Table of ionisation energy, minimum direct gap and electron affinity for sheets that contain sulfur

The ionisation energy, minimum direct gap and electron affinity of 13 sheets that contain sulfur are collected here. Each value is the result of a calculation with r2SCAN in VASP. The structures were relaxed with a different method, PBEsol, before these calculations.

| crystal | ionisation energy (eV) | minimum direct gap (eV) | electron affinity (eV) |
|---|---|---|---|
| GeS | 4.705 | 1.75 | 3.109 |
| As4Se5S | 5.377 | 1.20 | 4.436 |
| HfMoSnS6 | 5.843 | 0.30 | 5.567 |
| As2S3 | 5.899 | 2.34 | 3.643 |
| Hf2Se3S | 5.905 | 0.88 | 5.030 |
| Ge3Se2S4 | 5.905 | 0.28 | 5.625 |
| NbReS4 | 5.971 | 1.57 | 4.455 |
| Bi2Sb2Te2SeS3 | 6.043 | 1.47 | 4.692 |
| Hf4SeS7 | 6.489 | 1.36 | 5.128 |
| Sn3Se4S2 | 6.490 | 1.64 | 5.159 |
| Zr2Se3S | 6.737 | 1.30 | 5.566 |
| Hf3SnS8 | 6.785 | 0.49 | 6.292 |
| ZrHfSn2S8 | 6.847 | 0.61 | 6.236 |

As2S3 has the largest minimum direct gap in the table, 2.34 eV. The smallest minimum direct gap belongs to Ge3Se2S4, at 0.28 eV. There is a broad trend in the table. A larger electron affinity tends to go with a smaller minimum direct gap, though not in every case.

Compare Sn3Se4S2 with As4Se5S. With 5.159 eV against 4.436 eV, Sn3Se4S2 has the larger electron affinity. Its minimum direct gap, however, is larger, at 1.64 eV against 1.20 eV. The electron affinity of HfMoSnS6 is 5.567 eV, close to the 5.566 eV of Zr2Se3S. The minimum direct gap, however, is 0.30 eV for HfMoSnS6 and 1.30 eV for Zr2Se3S.